The mean nearest-neighbour distance and in-plane Young's modulus of 11 sheets that contain boron follow. They were calculated with UPET, using PET-OMat-S.

| crystal | mean nearest-neighbour distance (Å) | in-plane Young's modulus (N/m) |
|---|---|---|
| AlBSb2 | 2.277 | 48 |
| AlBAs2 | 2.070 | 66 |
| BSb | 2.151 | 78 |
| AlBP2 | 1.973 | 79 |
| GeBTe | 2.163 | 100 |
| BAs | 1.956 | 113 |
| BP | 1.853 | 128 |
| Al3BN4 | 1.624 | 131 |
| AlBN2 | 1.539 | 145 |
| AlB3N4 | 1.501 | 180 |
| BN | 1.451 | 271 |

- The in-plane Young's modulus and the mean nearest-neighbour distance tend to move in opposite directions. A higher in-plane Young's modulus usually comes with a smaller mean nearest-neighbour distance.
- Compare GeBTe and AlBAs2. The in-plane Young's modulus of GeBTe is higher: 100 N/m against 66 N/m. But its mean nearest-neighbour distance is larger: 2.163 Å against 2.070 Å.
- The mean nearest-neighbour distance is largest for AlBSb2, 2.277 Å, and smallest for BN, 1.451 Å.